Calculated elastic constant C13, elastic constant C12 and density of crystals that contain tin

Calculations with PBEsol in Quantum ESPRESSO 7.5 have now been completed for 8 crystals that contain tin, and the table presents the resulting elastic constant C13, elastic constant C12 and density. Unlike the other columns, the mean atomic mass was not calculated but derived from the formula.

```
crystal             mean atomic mass (u)  C13 (GPa)  C12 (GPa)  density (g/cm³)
SiSn (P-6m2)                       73.40         25       37.5              4.5
SiSn (R-3m)                        73.40         41       38.2              4.6
CaCu2SnSe4 (I-42m)                 75.22         49       57.1              4.9
GeSn (P-3m1)                       95.67         31       37.4              5.6
SnC (P6_3mc)                       65.36         56       85.8              6.8
SnO2 (rutile)                      50.24        144      163.1              6.8
HfSnSe (P4/nmm)                   125.39         56       87.5              9.9
CuAuSn2 (P-3m1)                   124.48         64       82.7             10.2
```

The table shows a tendency for elastic constant C13 and elastic constant C12 to increase together, though not without exceptions. The comparison of CuAuSn2 with HfSnSe runs against this tendency. Although the elastic constant C13 of CuAuSn2 is higher, at 64 GPa compared with 56 GPa, its elastic constant C12 of 82.7 GPa is lower than the 87.5 GPa of HfSnSe. Among all entries, the elastic constant C12 is highest for SnO2, with 163.1 GPa, and lowest for GeSn, with 37.4 GPa.